# A comparison of maximum shift of a host atom, outward shift of the neighbours and defect formation energy in point defects in crystals that contain palladium

The table below lists the maximum shift of a host atom, outward shift of the neighbours and defect formation energy of 7 point defects in crystals that contain palladium, calculated with r2SCAN+D3(BJ)-ATM in the unnamed code.

```
crystal      crystal structure                                                             defect  max. shift of a host atom (Å)  mean outward shift of neighbours (Å)  defect formation energy (eV)
YPdBi             half-Heusler                                       Bi vacancy, cell of 23 atoms                          0.073                                  0.07                          4.00
Pd5GeSn                 P4/mmm                        Pd vacancy (11-fold site), cell of 27 atoms                          0.081                                 -0.05                          1.52
Cu4Pd                     I4/m                                       Pd vacancy, cell of 29 atoms                          0.083                                 -0.06                          1.60
Cu2AuPd6Sn3               Pmmm  Cu-on-Sn antisite (next to 2 Au, 2 Cu and 8 Pd), cell of 24 atoms                          0.190                                 -0.05                          0.59
CuPd2Sn                 P4/mmm                                       Cu vacancy, cell of 31 atoms                          0.082                                 -0.01                          0.38
ScPd6Sb                 P4/mmm                                Sb-on-Sc antisite, cell of 32 atoms                          0.051                                  0.01                          1.92
PdPt                    P4/mmm                                Pt-on-Pd antisite, cell of 32 atoms                          0.011                                  0.00                         -0.05
```

For most pairs of crystals in the table, the one with the larger outward shift of the neighbours has the smaller maximum shift of a host atom. An exception is the Bi vacancy in YPdBi. Its outward shift of the neighbours (0.07 Å) is larger than that of the Pt-on-Pd antisite in PdPt (0.00 Å), yet its maximum shift of a host atom, 0.073 Å, is larger than the 0.011 Å of the Pt-on-Pd antisite in PdPt. Among the crystals in the table, the Bi vacancy in YPdBi has the largest outward shift of the neighbours, at 0.07 Å, and the Pd vacancy in Cu4Pd has the smallest outward shift of the neighbours, at -0.06 Å. The defects considered carry no charge. Their energies are stated for atoms exchanged with the pure elements.